# Distance to the site's neighbours and change in volume per atom for a set of point defects in crystals that contain nitrogen

For 10 point defects in crystals that contain nitrogen, the distance to the site's neighbours and change in volume per atom were calculated with r2SCAN using VASP. The results are collected in the following table.

```
crystal    crystal structure                      defect  mean distance to neighbours (Å)  change in volume (%)
Hf3N4                  I-43d  Ge-doped, cell of 28 atoms                           2.5495                 5.215
In4PN3                 P-43m  Ge-doped, cell of 32 atoms                           2.4819                 0.946
Ga3AlN4                 P3m1                     4.17% C                           1.9688                 0.718
W3Mo2N5                   Cm                    16.7% Ta                           2.1846                 0.607
Ge2SiN4                  R3m   B-doped, cell of 28 atoms                           1.7315                −1.897
TaNb3V2N6               P3m1                     16.7% W                           2.1680                −0.520
In3P2N                    Pm  Ge-doped, cell of 24 atoms                           2.5842                 5.476
ScAl3N4                Pm-3m                       25% O                           2.1192                 3.509
InAlN2                Pmn2_1                       25% O                           2.0842                 2.034
ZrN                NiAs type                       25% C                           2.2981                 2.179
```

The change in volume per atom ranges from −1.897 % for B-doped Ge2SiN4 to 5.476 % for Ge-doped In3P2N. On the whole, the change in volume per atom is larger where the distance to the site's neighbours is larger, though the tendency is not strict. Comparing Ge-doped In4PN3 with ScAl3N4 with 25% O gives a counterexample. The distance to the site's neighbours is larger for Ge-doped In4PN3 (2.4819 Å against 2.1192 Å), while the change in volume per atom is smaller (0.946 % against 3.509 %).